For 9 crystals that contain lanthanum, we calculated the density, maximum zone-centre phonon frequency without LO shift and minimum optical phonon frequency with SevenNet-0+D3(BJ), using SevenNet 0.13.0. The results are given below.

```
crystal            density (g/cm³)  max. phonon at Γ, no LO shift (cm⁻¹)  min. optical phonon at Γ (cm⁻¹)
KLaO2 (R-3m)                 4.747                                 409.9                             87.4
La2SiGeO7 (Cm)               4.839                                 939.3                             55.2
Li6LaYSb4 (P2/m)             4.955                                 346.0                             46.8
KLaTi2O6 (Amm2)              5.121                                 707.8                             53.3
KLaZr2O6 (Amm2)              5.233                                 752.5                            −40.3
LaYAl2O6 (I-42m)             5.964                                 757.9                           −107.9
La2ScTaO7 (Cmmm)             6.540                                 735.3                           −225.7
LiLa4AgO8 (Cmmm)             6.883                                 662.7                           −129.7
LaLuAl2O6 (I-42m)            7.442                                 759.8                           −134.1
```

The density spans from 4.747 g/cm³ for KLaO2 to 7.442 g/cm³ for LaLuAl2O6. A higher minimum optical phonon frequency is, in most cases, accompanied by a lower density. The trend does not hold for KLaTi2O6 and Li6LaYSb4. Although the minimum optical phonon frequency of KLaTi2O6 is higher (53.3 cm⁻¹ compared with 46.8 cm⁻¹), its density is higher, at 5.121 g/cm³ against 4.955 g/cm³. Crystals that contain potassium, 3 in number, have a mean density of 5.034 g/cm³, whereas the others have one of 6.104 g/cm³. Where the table lists a negative phonon frequency, the frequency is imaginary, and the structure is unstable in the form considered.